# A table of distance to the site's neighbours and density of states near the Fermi level for point defects in crystals that contain titanium

For 7 point defects in crystals that contain titanium, distance to the site's neighbours and density of states near the Fermi level were computed with VASP at the BEEF-vdW level and are collected below.

```
crystal   crystal structure                      defect  mean distance to neighbours (Å)  DOS within 0.4 eV of the Fermi level (states/eV per atom)
Ti                      hcp  Au-doped, cell of 36 atoms                           2.9129                                                       1.34
Ti3In              P6_3/mmc  Zr-doped, cell of 24 atoms                           3.0012                                                       1.31
TiNb2Mo3             P4/mmm  Cr-doped, cell of 24 atoms                           2.7250                                                       1.04
Ti3AlC                Pm-3m  Zr-doped, cell of 40 atoms                           2.1952                                                       0.71
TiTaAl2              P4/mmm  Zn-doped, cell of 32 atoms                           2.8545                                                       0.64
TiAlCu2             Heusler  Cd-doped, cell of 32 atoms                           2.7075                                                       0.48
TiB2                 P6/mmm                    4.17% Nb                           2.4040                                                       0.16
```

Crystals with a higher density of states near the Fermi level tend to have a larger distance to the site's neighbours as well. For Zr-doped Ti3AlC and Cd-doped TiAlCu2, the trend is reversed: 0.71 states/eV per atom against 0.48 states/eV per atom in density of states near the Fermi level, but 2.1952 Å against 2.7075 Å in distance to the site's neighbours, so the distance to the site's neighbours of Zr-doped Ti3AlC is smaller. Across the set, density of states near the Fermi level spans 0.16 states/eV per atom (TiB2 with 4.17% Nb) to 1.34 states/eV per atom (Au-doped Ti).